Using PBEsol+D3(BJ) in SIESTA, we obtained the effective electron mass, shear modulus and Debye temperature of 8 crystals that contain magnesium. The table shows them.

| crystal | structure | electron mass (mₑ) | shear modulus (GPa) | elastic Debye temperature (K) |
|---|---|---|---|---|
| Mg2HgTe2Se | I-4m2 | 0.10 | 11.0 | 155.47 |
| MgCd4Se5 | I-4m2 | 0.09 | 14.0 | 181.86 |
| MgCd3Se2S2 | R3m | 0.12 | 14.7 | 200.74 |
| MgZnIn4S8 | F-43m | 0.13 | 24.7 | 284.56 |
| MgZnGe2As4 | I-4 | 0.04 | 30.5 | 294.67 |
| MgS | rock salt | 0.32 | 61.4 | 604.10 |
| Ca2MgO3 | P-3m1 | 0.64 | 91.3 | 732.33 |
| MgO | rock salt | 0.34 | 143.1 | 981.53 |

Sorted by shear modulus, the crystals stand in exactly the same order as sorted by Debye temperature. The Debye temperature is highest for MgO, at 981.53 K, and lowest for Mg2HgTe2Se, at 155.47 K. The mean Debye temperature is 179.36 K among the 3 crystals that contain selenium and 579.44 K among the remaining ones.